### Outward shift of the neighbours, maximum atomic spin moment and gap between filled and empty levels of point defects in crystals that contain chromium

This table covers 8 point defects in crystals that contain chromium. For each, the outward shift of the neighbours, maximum atomic spin moment and gap between filled and empty levels were computed with PBEsol. VASP 6.6.1 was used.

| crystal | crystal structure | defect | mean outward shift of neighbours (Å) | max. spin moment of an atom (μB) | gap between filled and empty levels (eV) |
|---|---|---|---|---|---|
| NaCrO2 | R-3m | Cr vacancy, cell of 27 atoms | 0.223 | 2.44 | 0.4 |
| CrAuS2 | R-3m | Cr-on-Au antisite, cell of 32 atoms | −0.029 | 3.83 | 0.2 |
| ZnCr2O4 | spinel | Zn vacancy, cell of 27 atoms | 0.126 | 2.67 | 0.0 |
| CrGaO3 | R3c | Cr vacancy, cell of 39 atoms | 0.135 | 2.71 | 0.0 |
| MgCr2O4 | I4_1/amd | Mg vacancy, cell of 27 atoms | 0.082 | 2.59 | 0.0 |
| CrHO2 | Cm | Cr vacancy, cell of 31 atoms | 0.157 | 2.55 | 0.0 |
| MnCr2O4 | I4_1md | Cr-on-Mn antisite, cell of 28 atoms | −0.031 | 4.21 | 0.0 |
| Cr2CdSe4 | spinel | Cr vacancy, cell of 27 atoms | 0.074 | 2.93 | 0.0 |

At the top of the range in maximum atomic spin moment stands the Cr-on-Mn antisite in MnCr2O4, with 4.21 μB. At the bottom stands the Cr vacancy in NaCrO2, with 2.44 μB. When the crystals are compared, a larger outward shift of the neighbours is usually matched by a smaller maximum atomic spin moment. Against this tendency, the maximum atomic spin moment of the Cr vacancy in CrGaO3 (2.71 μB) is larger than that of the Mg vacancy in MgCr2O4 (2.59 μB), although the Cr vacancy in CrGaO3 has a larger outward shift of the neighbours (0.135 Å against 0.082 Å).